Calculated maximum atomic spin moment and density of states near the Fermi level of point defects in crystals that contain nickel

The table lists the maximum atomic spin moment and density of states near the Fermi level of 12 point defects in crystals that contain nickel, calculated with PBE in the unnamed plane-wave code.

| crystal | crystal structure | defect | max. spin moment of an atom (μB) | DOS within 0.4 eV of the Fermi level (states/eV per atom) |
|---|---|---|---|---|
| Co2NiSi6 | P-3m1 | 25% Mn | 1.4 | 0.3 |
| NiMoP2 | P6_3/mmc | Mn-doped, cell of 32 atoms | 1.9 | 0.4 |
| Al4Co3Ni | Im-3m | Mn-doped, cell of 32 atoms | 0.3 | 0.6 |
| Mn3NiTe4 | P2/m | 25% Sb | 3.7 | 0.7 |
| CrNiTe2 | P-3m1 | 5.56% Sb | 3.0 | 0.7 |
| Fe7Co6Ni | P2/m | Co vacancy (site 2 of 3), cell of 27 atoms | 2.8 | 0.8 |
| Ni3W4 | Fmm2 | 25% Mn | 2.4 | 0.9 |
| FeNi4 | I4/m | Pt-doped, cell of 30 atoms | 2.8 | 1.2 |
| Co2Ni2Ru | R-3m | 12.5% Mn | 2.8 | 1.3 |
| Fe2Ni3 | R-3m | 16.7% Mn | 2.6 | 1.3 |
| NiPd | R-3m | 25% Cd | 0.8 | 1.3 |
| Ni3Pt | Cu3Au type | 12.5% Ag | 0.7 | 1.5 |

No clear trend connects the maximum atomic spin moment with the density of states near the Fermi level here.